# Results for crystals that contain oxygen: band gap, density and mean nearest-neighbour distance

Using VASP at the optB86b-vdW level, I obtained the band gap, density and mean nearest-neighbour distance of 9 crystals that contain oxygen, as listed below.

| crystal | structure | band gap (eV) | density (g/cm³) | mean nearest-neighbour distance (Å) |
|---|---|---|---|---|
| PbTiO3 | cubic perovskite | 1.61 | 8.26 | 2.131 |
| Ba2AlRuO6 | Fm-3m | 0.00 | 6.73 | 2.128 |
| BaZrO3 | cubic perovskite | 3.23 | 6.19 | 2.275 |
| Sc3Ga3WO12 | R3 | 3.24 | 5.75 | 1.939 |
| TiCdSO2 | P4/mmm | 0.00 | 5.07 | 2.186 |
| Ge2As2O | Cmc2_1 | 0.43 | 4.91 | 2.092 |
| SiO2 | rutile | 5.31 | 4.19 | 1.774 |
| SnO2 | Fddd | 1.94 | 3.63 | 1.936 |
| TiSiN2O | Cc | 2.47 | 2.82 | 1.717 |

In most cases, the crystal with the higher density also has the larger mean nearest-neighbour distance. Not every pair follows this. For PbTiO3 the density is 8.26 g/cm³ and for BaZrO3 it is 6.19 g/cm³, so PbTiO3 has the higher density, yet the mean nearest-neighbour distance of PbTiO3, 2.131 Å, is smaller than that of BaZrO3, 2.275 Å. A further exception is Ba2AlRuO6 against TiCdSO2: Ba2AlRuO6 has the higher density (6.73 g/cm³ versus 5.07 g/cm³), but its mean nearest-neighbour distance is smaller, at 2.128 Å compared with 2.186 Å. Among these crystals, the mean nearest-neighbour distance of BaZrO3 is largest, at 2.275 Å, while that of TiSiN2O is smallest, at 1.717 Å.